Calculated mean nearest-neighbour distance, band gap and Fermi velocity for crystals that contain gallium

Here we look at 13 crystals that contain gallium. Their mean nearest-neighbour distance, band gap and Fermi velocity were calculated with rSCAN in VASP 6.6.1 and are given in the table.

| crystal | mean nearest-neighbour distance (Å) | band gap (eV) | mean Fermi velocity (×10⁵ m/s) |
|---|---|---|---|
| Ti2GaN (R3m) | 2.2483 | 0.000 | 3.6 |
| YGa2 (P6/mmm) | 2.6642 | 0.000 | 6.9 |
| GaAs (NiAs type) | 2.6753 | 0.000 | 7.7 |
| AlGaBiN (Pmm2) | 2.1618 | 0.000 | 7.8 |
| Li2GaRh (F-43m) | 2.5759 | 0.000 | 8.1 |
| Li2GaIr (F-43m) | 2.5741 | 0.000 | 8.7 |
| LiGa2Rh (Heusler) | 2.5993 | 0.000 | 9.0 |
| Li2GaPd (F-43m) | 2.6187 | 0.000 | 9.0 |
| Li2GaPt (F-43m) | 2.6051 | 0.000 | 9.1 |
| Li2GaAu (F-43m) | 2.6740 | 0.000 | 10.8 |
| LiGaAg2 (Heusler) | 2.7278 | 0.000 | 12.7 |
| GaBi (rock salt) | 2.9757 | 0.000 | 12.8 |
| LiGa3 (Cu3Au type) | 2.8282 | 0.000 | 13.3 |

The largest mean nearest-neighbour distance belongs to GaBi (2.9757 Å). The smallest mean nearest-neighbour distance belongs to AlGaBiN (2.1618 Å). Crystals with a higher Fermi velocity mostly have a larger mean nearest-neighbour distance as well. Not every pair fits. LiGa2Rh has a Fermi velocity of 9.0 ×10⁵ m/s and GaAs one of 7.7 ×10⁵ m/s, so the Fermi velocity of LiGa2Rh is higher, but the mean nearest-neighbour distance of LiGa2Rh is smaller: 2.5993 Å, compared with 2.6753 Å for GaAs.